The table holds calculated band gap, density and formation energy. It covers 11 crystals of three elements. The calculations used r2SCAN+rVV10 in VASP.

```json
[
  {"crystal": "IrTeO", "structure": "P3m1", "band gap (eV)": 0.0, "density (g/cm³)": 11.01, "formation energy (eV/atom)": -0.061},
  {"crystal": "ZrSiO4", "structure": "I-4m2", "band gap (eV)": 3.8, "density (g/cm³)": 4.47, "formation energy (eV/atom)": -3.174},
  {"crystal": "LiAlBr4", "structure": "P-4m2", "band gap (eV)": 1.2, "density (g/cm³)": 3.96, "formation energy (eV/atom)": -1.300},
  {"crystal": "CuAg2Sn", "structure": "Heusler", "band gap (eV)": 0.0, "density (g/cm³)": 9.60, "formation energy (eV/atom)": 0.144},
  {"crystal": "PdGeTe3", "structure": "C2/m", "band gap (eV)": 0.3, "density (g/cm³)": 6.16, "formation energy (eV/atom)": -0.157},
  {"crystal": "Nb2Al3Ir", "structure": "P6_3/mmc", "band gap (eV)": 0.0, "density (g/cm³)": 8.23, "formation energy (eV/atom)": -0.713},
  {"crystal": "ZnPbSe2", "structure": "Cm", "band gap (eV)": 0.9, "density (g/cm³)": 6.44, "formation energy (eV/atom)": -0.539},
  {"crystal": "ZrSnSe4", "structure": "C2/m", "band gap (eV)": 0.0, "density (g/cm³)": 5.55, "formation energy (eV/atom)": -0.951},
  {"crystal": "VAlO3", "structure": "cubic perovskite", "band gap (eV)": 0.0, "density (g/cm³)": 4.54, "formation energy (eV/atom)": -2.280},
  {"crystal": "ZrVN2", "structure": "P-6m2", "band gap (eV)": 0.0, "density (g/cm³)": 6.91, "formation energy (eV/atom)": -1.493},
  {"crystal": "InAlSb2", "structure": "P-4m2", "band gap (eV)": 1.0, "density (g/cm³)": 5.02, "formation energy (eV/atom)": -0.205}
]
```

As a rule, the band gap is smaller where the density is higher. The rule is not strict. Compare ZnPbSe2 and VAlO3. The density of ZnPbSe2 is higher: 6.44 g/cm³ against 4.54 g/cm³. But its band gap is larger: 0.9 eV against 0.0 eV. The density ranges from 3.96 g/cm³ for LiAlBr4 to 11.01 g/cm³ for IrTeO.